**Computed values for single layers: band gap and electron affinity**

The table lists the band gap and electron affinity of 7 single layers, calculated with LDA in Quantum ESPRESSO 7.5. The geometry of each crystal was taken from a previous relaxation with PBE+D3(BJ).

| crystal | band gap (eV) | electron affinity (eV) |
|---|---|---|
| GaCuBr4 | 0.402 | 5.034 |
| P | 0.636 | 4.461 |
| NbIBrO | 0.717 | 4.795 |
| GaGeTe | 0.783 | 4.466 |
| GaTe | 1.402 | 4.149 |
| GaSe | 1.855 | 4.224 |
| GaS | 2.368 | 4.132 |

On the whole, the band gap and the electron affinity move in opposite directions: where the band gap is larger, the electron affinity is mostly smaller. Compare NbIBrO with P: the band gap is larger for NbIBrO (0.717 eV) than for P (0.636 eV), while the electron affinity of NbIBrO (4.795 eV) is larger than that of P (4.461 eV). This is an exception to the tendency.